For 14 crystals that contain selenium we computed the volume per atom and density at the PBE level in VASP. The results are given in the following table. Unlike the other columns, the mean atomic mass is simply worked out from the formula.

```
crystal    structure  volume per atom (Å³)  mean atomic mass (u)  density (g/cm³)
YbSe2       fluorite                  27.5                 110.3              6.7
SnSe          I4/mmm                  27.6                  98.8              5.9
NbSnSe4        F-43m                  21.4                  87.9              6.8
Nb2PdSe5          P1                  35.7                  85.9              4.0
Mo2Se2S       P6/mmm                  24.9                  76.4              5.1
Si2Sb2Se       P-3m1                  22.9                  75.7              5.5
PtSeS3           R32                  20.7                  74.0              6.0
Sc2As3Se3       Pmmm                  21.0                  68.9              5.5
Sc2As3Se3      P-62m                  22.8                  68.9              5.0
ScTiSe4       P4/mmm                  22.4                  68.1              5.0
Zn5Se2S3          P1                  21.6                  58.1              4.5
ZnBe2Se3    P6_3/mmc                  16.6                  53.4              5.3
Be2Se3          Amm2                  19.7                  51.0              4.3
Be4Se3         P-43m                  17.3                  39.0              3.7
```

The highest density in the table belongs to NbSnSe4 (6.8 g/cm³), and the lowest to Be4Se3 (3.7 g/cm³). Crystals with a higher density tend to have a higher mean atomic mass as well, though not in every case. For ZnBe2Se3 against Nb2PdSe5 it works the other way: the higher density belongs to ZnBe2Se3 (5.3 g/cm³ against 4.0 g/cm³), but the mean atomic mass of ZnBe2Se3 is lower (53.4 u against 85.9 u). Why is Nb2PdSe5 less dense than ZnBe2Se3 when its atoms are heavier? Each atom in Nb2PdSe5 has 35.7 Å³ to itself, against 16.6 Å³ in ZnBe2Se3, and that larger volume wins out.